**Crystals that contain phosphorus: volume per atom, density and formation energy**

We consider here 16 crystals that contain phosphorus, whose volume per atom, density and formation energy were computed with PBEsol in VASP 6.6.1 and are listed in the table that follows.

| crystal | structure | volume per atom (Å³) | density (g/cm³) | formation energy (eV/atom) |
|---|---|---|---|---|
| BaPtP | P2_13 | 23.12 | 8.70 | -1.11 |
| Y2AuP3 | P-6m2 | 20.55 | 6.30 | -0.82 |
| Li2GaPTe | P4/mmm | 19.59 | 4.10 | -0.47 |
| NaLaZn4P4 | P2/m | 19.06 | 4.77 | -0.60 |
| In3AsP2 | Pm | 26.30 | 5.07 | -0.20 |
| Ca2Y2P2C | P-6m2 | 24.03 | 3.28 | -0.64 |
| In4BiSbP2 | Pm | 30.47 | 5.80 | -0.04 |
| Cs3P2BrCl8 | C2/m | 29.46 | 3.32 | -1.30 |
| Ga4As2PN | Amm2 | 18.90 | 5.20 | -0.20 |
| CuSiPS | R3m | 17.46 | 3.68 | -0.37 |
| Al2InBSb3P | Amm2 | 24.86 | 4.81 | 0.06 |
| Mg3GaP | Pm-3m | 22.73 | 2.54 | -0.02 |
| CoP4 | Immm | 14.50 | 4.19 | -0.03 |
| AlInP2 | Ima2 | 22.78 | 3.71 | -0.37 |
| SrTaP2Br | Ima2 | 24.25 | 5.62 | -0.87 |
| Al2GaInP4 | I-42m | 21.46 | 3.50 | -0.43 |

Within this table, the volume per atom and the formation energy show no clear relation to one another.